The formation energy and band gap shown here were calculated for 11 crystals of space group I-4 that contain sulfur with VASP at the PBEsol level. Unlike the other values, the mean atomic mass comes directly from the formula. As is usual for PBEsol, the calculated band gaps are likely smaller than measured ones.

```
crystal    formation energy (eV/atom)  band gap (eV)  mean atomic mass (u)
SiSnS4                        -0.5102           2.13                  45.8
ScInAg2S4                     -0.7601           1.45                  63.0
AlGaCu2S4                     -0.7271           1.26                  44.0
ScCdSbS4                      -0.7042           0.91                  58.2
SiPbS4                        -0.3322           0.85                  60.6
Cu2GePbS4                     -0.2934           0.49                  66.9
MgCu2SnS4                     -0.6290           0.34                  49.8
MoSnS4                        -0.2926           0.20                  57.1
MgHg4S5                       -0.4169           0.18                  98.7
Tl2CuAgS4                     -0.1997           0.00                  88.6
TlFeAg2S4                     -0.1602           0.00                  75.5
```

Most crystals with a larger band gap have a lower formation energy, with some exceptions. Compare SiSnS4 and AlGaCu2S4. With 2.13 eV, the band gap of SiSnS4 is larger than the 1.26 eV of AlGaCu2S4, yet its formation energy, -0.5102 eV/atom, is higher than -0.7271 eV/atom.